## Calculated density of states near the Fermi level and volume per atom of crystals that contain gallium

Listed below are 11 crystals that contain gallium and their density of states near the Fermi level and volume per atom, each computed in GPAW 26.7.0 with r2SCAN.

| crystal | structure | DOS within 0.2 eV of the Fermi level (states/eV per atom) | volume per atom (Å³) |
|---|---|---|---|
| GaFe5 | Cmmm | 0.5 | 12.256 |
| NbGa3 | I4/mmm | 0.1 | 15.675 |
| Ti2AlGa | P4/mmm | 0.7 | 15.774 |
| LiGa2Ag | Heusler | 0.3 | 16.017 |
| Ti3Ga | P4/mmm | 1.1 | 16.451 |
| Ti6GaSb | P-6m2 | 0.9 | 16.942 |
| MgTi2Ga | I-4m2 | 1.2 | 17.102 |
| Nb3Ga | Cu3Au type | 1.1 | 17.159 |
| Ga2Hg | antifluorite | 0.3 | 21.939 |
| GaIn | Aem2 | 0.2 | 23.877 |
| GaInSb2 | C222 | 0.4 | 25.354 |

- The densities of states near the Fermi level range from 0.1 states/eV per atom for NbGa3 to 1.2 states/eV per atom for MgTi2Ga.
- When the density of states near the Fermi level is compared with the volume per atom across the table, no systematic trend emerges.
- Averaged over the 4 crystals that contain titanium, the density of states near the Fermi level is 1.0 states/eV per atom. For the remaining crystals the mean is 0.4 states/eV per atom.
- A comparison of NbGa3 and Ti2AlGa shows that a similar volume per atom (15.675 Å³, 15.774 Å³) does not imply a similar density of states near the Fermi level (0.1 states/eV per atom, 0.7 states/eV per atom).